## Calculated band gap and effective electron mass for crystals that contain niobium

Here we list band gap and effective electron mass for 10 crystals that contain niobium. The calculations used PBEsol and were run in SIESTA. The structures used here come from an earlier relaxation with PBE. The mean atomic mass is not a calculated result. It follows from the formula.

```
crystal                 band gap (eV)  mean atomic mass (u)  electron mass (mₑ)
Na4Ta2NbBiO12 (I4/mmm)          0.776                  47.4                 0.4
NbCrO4 (Cmcm)                   0.897                  34.8                 0.8
TaNbO5 (Pmm2)                   1.462                  50.6                 0.6
TaNbH2O6 (R3)                   2.314                  37.2                 0.7
TaNbO5 (P2/m)                   2.432                  50.6                 1.3
Li2TaNbO6 (R-3)                 2.651                  38.4                 0.6
LuYNb2O8 (P1)                   2.752                  48.1                 2.0
YNbO4 (P2_1)                    2.776                  41.0                 1.9
NaLiNb2O6 (R3)                  3.130                  31.2                 1.3
LaNbO4 (I4_1/a)                 4.039                  49.3                 3.2
```

Sorting by effective electron mass roughly sorts by band gap too. Crystals with a larger effective electron mass mostly have a larger band gap. One exception is NbCrO4. It has a larger effective electron mass than Li2TaNbO6 (0.8 mₑ against 0.6 mₑ), but its band gap is smaller (0.897 eV against 2.651 eV).

LuYNb2O8 and NaLiNb2O6 are another exception. LuYNb2O8 has the larger effective electron mass (2.0 mₑ against 1.3 mₑ), but its band gap is smaller: 2.752 eV against 3.130 eV. For the 5 crystals that contain tantalum, the effective electron mass averages 0.7 mₑ. For the remaining crystals it averages 1.8 mₑ.

The band gaps here come from PBEsol. They are usually smaller than measured ones. Some of these crystals exist only on paper. The calculations do not show which ones can be made.